What follows is a table of 9 crystals of two elements. The maximum zone-centre phonon frequency without LO shift, degree of spin polarisation near the Fermi level and density in it were calculated at the PBEsol level with Quantum ESPRESSO.

```
crystal   structure  max. phonon at Γ, no LO shift (cm⁻¹)  degree of spin polarisation (%)  density (g/cm³)
AlFe      CsCl type                                360.07                            73.70            5.972
Cr3Si         Fm-3m                                388.73                             2.30            6.802
CoH       rock salt                                759.65                            56.35            8.197
ZnCo        WC type                                286.09                            64.72            8.904
Co3Ag          Pmmm                                269.16                            71.42            9.766
CoRu      CsCl type                                215.74                            50.56           11.051
Co3Au    Cu3Au type                                239.50                            74.53           12.794
CoPt      CsCl type                                207.86                            86.78           16.142
CoAu3    Cu3Au type                                169.96                            80.70           17.348
```

On the whole, degree of spin polarisation near the Fermi level and maximum zone-centre phonon frequency without LO shift move in opposite directions here. Where the degree of spin polarisation near the Fermi level is higher, the maximum zone-centre phonon frequency without LO shift is usually lower. For AlFe and CoRu, the degree of spin polarisation near the Fermi level is 73.70 % and 50.56 %, and the maximum zone-centre phonon frequency without LO shift is 360.07 cm⁻¹ and 215.74 cm⁻¹. Here the crystal with the higher degree of spin polarisation near the Fermi level has the higher maximum zone-centre phonon frequency without LO shift, against the tendency. Of all the entries, Cr3Si has the lowest degree of spin polarisation near the Fermi level (2.30 %), while CoPt has the highest (86.78 %).